**Point defects in crystals that contain germanium: maximum shift of a host atom and outward shift of the neighbours**

The table below lists the maximum shift of a host atom and outward shift of the neighbours of 8 point defects in crystals that contain germanium, calculated with PBEsol in Quantum ESPRESSO.

```
crystal	crystal structure	defect	max. shift of a host atom (Å)	mean outward shift of neighbours (Å)
RuGe	CsCl type	Ge-on-Ru antisite, cell of 32 atoms	0.072	0.072
NbGe2	P6_222	Nb-on-Ge antisite, cell of 27 atoms	0.102	0.015
Ni6SiGe	P4/mmm	Ni-on-Ge antisite, cell of 32 atoms	0.024	-0.011
CoGe	P2_13	Co vacancy, cell of 31 atoms	0.094	-0.036
Si3Ge3N8	P-6	Si-on-Ge antisite, cell of 28 atoms	0.087	-0.080
Ti2Pt2SiGe	R3m	Pt vacancy (next to 3 Ge, 1 Si and 4 Ti), cell of 23 atoms	0.237	-0.136
SiGeO4	P2_1	O vacancy (site 1 of 4), cell of 23 atoms	0.383	-0.277
Ge3Sn	Cm	Sn vacancy (next to 1 Ge and 3 Sn), cell of 23 atoms	0.644	-0.497
```

The outward shift of the neighbours is largest for the Ge-on-Ru antisite in RuGe and smallest for the Sn vacancy in Ge3Sn, at 0.072 Å and −0.497 Å respectively. As a rule, though not without exception, a crystal with a larger maximum shift of a host atom has a smaller outward shift of the neighbours. An exception: the Nb-on-Ge antisite in NbGe2 has a larger maximum shift of a host atom than the Si-on-Ge antisite in Si3Ge3N8 (0.102 Å and 0.087 Å), but the outward shift of the neighbours of the Nb-on-Ge antisite in NbGe2, 0.015 Å, is larger than that of the Si-on-Ge antisite in Si3Ge3N8, −0.080 Å.